## Layer spacing, mean nearest-neighbour distance and energy above the bulk of sheets that contain gallium

For 8 sheets that contain gallium, we calculated the layer spacing, mean nearest-neighbour distance and energy above the bulk with rVV10 as implemented in the unnamed plane-wave code.

```
crystal,form,layer spacing (Å),mean nearest-neighbour distance (Å),energy above the bulk (J/m²)
GaS,3 layers,7.7496,2.374,0.322
Ga4Se3S,4 layers,7.9143,2.456,0.311
GaInS2,3 layers,7.9743,2.474,0.324
GaSe,3 layers,8.0029,2.495,0.324
Ga2TeSe,4 layers,8.1631,2.551,0.361
GaInSe2,2 layers,8.2149,2.610,0.336
GaIn5Se6,2 layers,8.3428,2.648,0.331
GaGeSbTe4,2 layers,13.8990,2.916,0.527
```

Sorted by mean nearest-neighbour distance, the crystals fall in exactly the same order as when sorted by layer spacing.